Below, 7 point defects in crystals that contain germanium are listed together with their change in volume per atom, distance to the site's neighbours and substitution energy. All values were computed in MACE with MACE-MPA-0.

```json
[
  {"crystal": "CaGe2", "crystal structure": "CdI2 type", "defect": "Na-doped, cell of 27 atoms", "change in volume (%)": -0.336, "mean distance to neighbours (Å)": 3.0230, "substitution energy (eV)": 1.12},
  {"crystal": "FeGe", "crystal structure": "P2_13", "defect": "Sb-doped, cell of 32 atoms", "change in volume (%)": 1.572, "mean distance to neighbours (Å)": 2.7592, "substitution energy (eV)": 0.84},
  {"crystal": "Ge7Sn", "crystal structure": "P3m1", "defect": "Sb-doped, cell of 32 atoms", "change in volume (%)": 1.457, "mean distance to neighbours (Å)": 2.6505, "substitution energy (eV)": 0.31},
  {"crystal": "SiGe", "crystal structure": "P2_1", "defect": "Sb-doped, cell of 32 atoms", "change in volume (%)": 1.756, "mean distance to neighbours (Å)": 2.6170, "substitution energy (eV)": 0.48},
  {"crystal": "Si5Ge6Sn", "crystal structure": "Pm", "defect": "Al-doped, cell of 24 atoms", "change in volume (%)": 1.107, "mean distance to neighbours (Å)": 2.4855, "substitution energy (eV)": 0.10},
  {"crystal": "GeSn3O8", "crystal structure": "Immm", "defect": "Bi-doped, cell of 24 atoms", "change in volume (%)": 3.318, "mean distance to neighbours (Å)": 2.1925, "substitution energy (eV)": 2.58},
  {"crystal": "Si3Ge3N8", "crystal structure": "R3", "defect": "S-doped, cell of 28 atoms", "change in volume (%)": 5.071, "mean distance to neighbours (Å)": 2.1789, "substitution energy (eV)": 1.84}
]
```

A larger distance to the site's neighbours is, for most entries, accompanied by a smaller change in volume per atom. Sb-doped FeGe and Al-doped Si5Ge6Sn run counter to this tendency. With 2.7592 Å, Sb-doped FeGe has a larger distance to the site's neighbours than Al-doped Si5Ge6Sn with 2.4855 Å, but a larger change in volume per atom: 1.572 % compared with 1.107 %. All defects considered are neutral. Their energies are given for exchange of atoms with the pure elements.